Calculations with PBE in the unnamed plane-wave code gave the lattice parameter b, density of states at the Fermi level, volume per atom and density listed here for 7 crystals of space group Cm.

| crystal | b (Å) | DOS at the Fermi level (states/eV per atom) | volume per atom (Å³) | density (g/cm³) |
|---|---|---|---|---|
| Si2Ge3Sn3 | 4.2592 | 0.04 | 28.933 | 4.52 |
| ZnGeO3 | 3.0113 | 0.02 | 11.432 | 5.40 |
| GeC | 3.1013 | 0.12 | 12.306 | 5.71 |
| ZnSnO3 | 3.2636 | 0.04 | 13.159 | 5.86 |
| ZnCdCu2O4 | 3.3354 | 0.74 | 13.051 | 5.87 |
| ZnCdNi2O4 | 3.2997 | 0.20 | 12.623 | 5.91 |
| LuZrAu3Pt | 3.5881 | 0.37 | 19.290 | 15.10 |

The lowest density of states at the Fermi level in the table belonged to ZnGeO3 (0.02 states/eV per atom), the highest to ZnCdCu2O4 (0.74 states/eV per atom). As a tendency, crystals with a higher density also showed a higher density of states at the Fermi level. A counterexample was ZnGeO3 compared with Si2Ge3Sn3. Its density of 5.40 g/cm³ exceeded the 4.52 g/cm³ of Si2Ge3Sn3, but its density of states at the Fermi level of 0.02 states/eV per atom was lower than the 0.04 states/eV per atom of Si2Ge3Sn3.